The following table gives minimum direct gaps for 7 crystals of space group Fm-3m that contain chlorine. These are calculated values, obtained with VASP at the r2SCAN+rVV10 level. Before these calculations, all structures had been relaxed using r2SCAN. Mean atomic masses are taken from the formulae rather than from the calculations.

```
crystal     mean atomic mass (u)  minimum direct gap (eV)
Cs2AgBiCl6                    80                      3.1
Cs2PbCl6                      76                      1.6
Rb2SnCl6                      56                      3.0
Cs2GeCl6                      61                      2.6
Cs2RbBiCl6                    77                      4.4
Cs2NaBiCl6                    71                      4.3
Cs2NaYCl6                     59                      5.6
```

No clear trend links mean atomic mass with minimum direct gap across these crystals. The largest minimum direct gap belongs to Cs2NaYCl6 (5.6 eV) and the smallest to Cs2PbCl6 (1.6 eV).